The data cover 15 crystals of three elements. Their minimum direct gaps were computed in VASP at the r2SCAN level. These calculations start from structures relaxed with PBEsol. The mean atomic mass is not a result of the calculations. It follows from the formula.

| crystal | structure | mean atomic mass (u) | minimum direct gap (eV) |
|---|---|---|---|
| Pb8Te7S | Pmmm | 161.43 | 0.69 |
| In3Sb2P | Imm2 | 103.16 | 0.19 |
| KSnSb | P6_3mc | 93.19 | 0.66 |
| Cd6TeS5 | P3m1 | 80.20 | 0.18 |
| CoBiO3 | R3c | 63.18 | 0.89 |
| PbTiO3 | I4/m | 60.61 | 2.57 |
| ScIn2N3 | Cmc2_1 | 52.77 | 2.09 |
| CdTeO4 | Pmn2_1 | 50.67 | 1.76 |
| LiGaS2 | Pna2_1 | 35.20 | 3.55 |
| AlGaO3 | I4/mcm | 28.94 | 0.99 |
| Al2GaN3 | Cm | 27.62 | 3.88 |
| YAl3O6 | R3 | 26.58 | 5.87 |
| ZrSi3O8 | Cmmm | 25.29 | 3.53 |
| AlPO4 | P2_1 | 20.33 | 6.17 |
| B8PN7 | Pm | 13.47 | 0.69 |

AlPO4 has the largest minimum direct gap, with 6.17 eV. Cd6TeS5 has the smallest, with 0.18 eV. As a rule, a larger minimum direct gap comes with a lower mean atomic mass. The trend is clear but not strict.

LiGaS2 and B8PN7 go against this tendency. LiGaS2 has the larger minimum direct gap of the two (3.55 eV against 0.69 eV). Yet its mean atomic mass is higher (35.20 u against 13.47 u). For the 4 crystals that contain aluminium, the minimum direct gap averages 4.23 eV. For all others it averages 1.53 eV.